Values of bulk modulus, maximum zone-centre phonon frequency without LO shift and shear modulus for 9 crystals that contain rhodium are given below. They were computed with SevenNet using SevenNet-l3i5. Mean atomic mass is derived from the formula, not from the calculations.

| crystal | bulk modulus (GPa) | mean atomic mass (u) | max. phonon at Γ, no LO shift (cm⁻¹) | shear modulus (GPa) |
|---|---|---|---|---|
| Al3NiPtRh (P4mm) | 183 | 73 | 357.6 | 29.7 |
| Al4CoNi2Rh (Pmmm) | 171 | 48 | 355.0 | 50.1 |
| Ti2Al5Co2Rh5 (P4mm) | 202 | 62 | 377.4 | 51.4 |
| Al6NiRh2Ru3 (Immm) | 206 | 61 | 349.6 | 65.1 |
| Rh2Ru3 (C2/m) | 277 | 102 | 246.8 | 72.4 |
| CoRh (P3m1) | 207 | 81 | 335.4 | 73.7 |
| Co4Ni2Rh (R3m) | 217 | 65 | 349.6 | 81.5 |
| Co5Rh (C2/m) | 207 | 66 | 288.6 | 82.4 |
| Co2RhIr (P3m1) | 275 | 103 | 296.0 | 101.0 |

Maximum zone-centre phonon frequency without LO shift: maximum 377.4 cm⁻¹ for Ti2Al5Co2Rh5, minimum 246.8 cm⁻¹ for Rh2Ru3. Bulk modulus and maximum zone-centre phonon frequency without LO shift tend to move in opposite directions across the table. The tendency does not hold for Ti2Al5Co2Rh5 compared with Al4CoNi2Rh. Although Ti2Al5Co2Rh5 has the higher bulk modulus (202 GPa, against 171 GPa for Al4CoNi2Rh), its maximum zone-centre phonon frequency without LO shift of 377.4 cm⁻¹ is higher than the 355.0 cm⁻¹ of Al4CoNi2Rh. Crystals that contain aluminium (4 entries) have a mean maximum zone-centre phonon frequency without LO shift of 359.9 cm⁻¹, the others one of 303.3 cm⁻¹.